# Lattice parameter a and density calculated for crystals of space group I-4m2 that contain antimony

We calculated the lattice parameter a and density of 13 crystals of space group I-4m2 that contain antimony with PBE+D3(BJ) in CP2K. The table gives the values. The mean atomic mass was taken from the chemical formula and was not calculated.

| crystal | a (Å) | density (g/cm³) | mean atomic mass (u) |
|---|---|---|---|
| Al5SbAs4 | 4.085 | 3.85 | 55.64 |
| Al3SbAs2 | 4.128 | 3.94 | 58.76 |
| AlSb2P3 | 3.831 | 4.01 | 60.57 |
| Al2GaSb3 | 4.356 | 4.64 | 81.49 |
| GaSb2AsP2 | 3.876 | 4.79 | 75.02 |
| AlSb2As3 | 4.003 | 4.86 | 82.54 |
| In2CuSbS2 | 4.254 | 5.21 | 79.84 |
| Ga3SbAs2 | 4.138 | 5.33 | 80.13 |
| In3Sb2P | 4.496 | 5.35 | 103.16 |
| Ga2InSb3 | 4.454 | 5.49 | 103.26 |
| In3SbAs2 | 4.443 | 5.53 | 102.68 |
| GaIn2Sb3 | 4.548 | 5.53 | 110.77 |
| Ga2SbAsN2 | 3.815 | 5.71 | 60.69 |

The largest lattice parameter a in the table was found for GaIn2Sb3 (4.548 Å), the smallest lattice parameter a for Ga2SbAsN2 (3.815 Å). Across the table, the mean atomic mass was generally higher for crystals whose lattice parameter a was larger. Against this tendency, Al5SbAs4 had a larger lattice parameter a than Ga2SbAsN2 (4.085 Å against 3.815 Å) but a mean atomic mass that was lower (55.64 u against 60.69 u). Splitting the table gave a mean lattice parameter a of 4.439 Å for the 5 crystals that contain indium and of 4.029 Å for the rest.